For 12 films that contain copper, the table gives the surface energy and mean nearest-neighbour distance, all calculated in UPET 0.3.1 at the PET-MAD-S 1.6 level.

```
crystal          crystal structure    film  surface energy (J/m²)  mean nearest-neighbour distance (Å)
Cu2Ru(001)                  I4/mmm  17.5 Å                    1.9                               2.5610
SrCu2As2(101)               I4/mmm  11.6 Å                    0.7                               2.5556
MgAl2Cu(001)                  Cmcm   7.0 Å                    1.5                               2.5042
TiCu(100)                   P4/nmm   7.8 Å                    2.3                               2.5600
ZrTaCu(100)                   I4mm   8.6 Å                    2.2                               2.7073
Al4CuPt(100)                  I422   6.1 Å                    1.5                               2.4705
Al6CuPt2(10-10)              P-3m1   3.6 Å                    1.6                               2.3987
AlInCu(110)                   Fmmm   6.6 Å                    0.9                               2.5428
GaCuSeS(11-20)                P3m1   7.7 Å                    0.2                               2.3130
Cu2GeSe3(010)                 Imm2  17.8 Å                    0.3                               2.3601
CuSi2P3(11-20)                P3m1   7.5 Å                    0.6                               2.2030
KCuS2(100)                    Cmcm   5.4 Å                    0.2                               2.4181
```

Crystals with a larger mean nearest-neighbour distance tend to have a higher surface energy as well. SrCu2As2(101) and Al6CuPt2(10-10) go against the trend. With 2.5556 Å against 2.3987 Å, SrCu2As2(101) has the larger mean nearest-neighbour distance, yet its surface energy of 0.7 J/m² is lower than the 1.6 J/m² of Al6CuPt2(10-10).